What follows is a table of 9 crystals of space group Pm together with their density of states near the Fermi level and mean nearest-neighbour distance, each value calculated with r2SCAN in the unnamed code.

| crystal | DOS within 0.2 eV of the Fermi level (states/eV per atom) | mean nearest-neighbour distance (Å) |
|---|---|---|
| In4Ag3Sb | 0.344 | 2.8192 |
| CuPb3Te2Se2 | 0.512 | 2.7508 |
| AlCu3Ag3Sn | 0.276 | 2.6639 |
| Ni2Cu3AgSn2 | 0.410 | 2.5880 |
| PdIrSiGe | 0.181 | 2.4384 |
| Ni3PtSiGe3 | 0.313 | 2.3540 |
| Ni3RuSiGe3 | 0.260 | 2.3509 |
| Ni3PdSi3Ge | 0.304 | 2.3196 |
| Ge5C3 | 0.053 | 2.0444 |

Among all entries, CuPb3Te2Se2 shows the highest density of states near the Fermi level and Ge5C3 the lowest density of states near the Fermi level, with values of 0.512 states/eV per atom and 0.053 states/eV per atom respectively. Comparing the columns shows that a larger mean nearest-neighbour distance mostly accompanies a higher density of states near the Fermi level, even if the pattern has exceptions. Not every pair fits the tendency. The density of states near the Fermi level of Ni3PdSi3Ge (0.304 states/eV per atom) is higher than that of PdIrSiGe (0.181 states/eV per atom), but the mean nearest-neighbour distance of Ni3PdSi3Ge, 2.3196 Å, is smaller than the 2.4384 Å found for PdIrSiGe. Another case that does not follow the tendency involves Ni3PtSiGe3 and AlCu3Ag3Sn. The density of states near the Fermi level of Ni3PtSiGe3 is higher (0.313 states/eV per atom against 0.276 states/eV per atom), but its mean nearest-neighbour distance of 2.3540 Å is smaller than that of AlCu3Ag3Sn, which is 2.6639 Å. Averaged over the 5 crystals that contain germanium, the density of states near the Fermi level is 0.222 states/eV per atom. For the rest of the table the mean is 0.386 states/eV per atom.